The gap between filled and empty levels and defect formation energy reported here for 10 point defects in crystals that contain sulfur are calculated values. They were obtained with VASP 6.6.1, using PBEsol.

```
crystal	crystal structure	defect	gap between filled and empty levels (eV)	defect formation energy (eV)
SnS2	Fd-3m	H interstitial, cell of 25 atoms	0.000	0.46
Cd2TeS	P3m1	Li interstitial, −0.75% biaxial strain in the (0001) plane, cell of 37 atoms	0.000	-0.38
ReTeS	F-43m	S-on-Te antisite, cell of 24 atoms	0.000	-0.02
AgSbS2	C2/c	Ag-on-S antisite (next to 2 Ag and 1 Sb), cell of 32 atoms	0.000	2.16
PtS	P4_2/mmc	Pt interstitial, +1.5% biaxial strain in the (001) plane, cell of 33 atoms	0.306	3.03
NaYbS2	R-3m	H interstitial, cell of 29 atoms	0.383	1.86
ReSeS	F-43m	S-on-Se antisite, cell of 24 atoms	0.417	-0.10
PdPtS4	–	Pd vacancy, sheet, cell of 35 atoms	0.450	2.83
Zn2SeS	P3m1	Se-on-S antisite (site 2 of 3), cell of 48 atoms	1.455	0.29
Ga2SeS	–	S-on-Se antisite, sheet, cell of 32 atoms	2.140	-0.21
```

The gap between filled and empty levels does not follow the defect formation energy in any clear way for these crystals. Among the crystals in the table, 3 contain selenium. Their mean gap between filled and empty levels is 1.337 eV, while that of the others is 0.163 eV. Defect energies are reported for neutral defects, with atoms exchanged with the pure elements.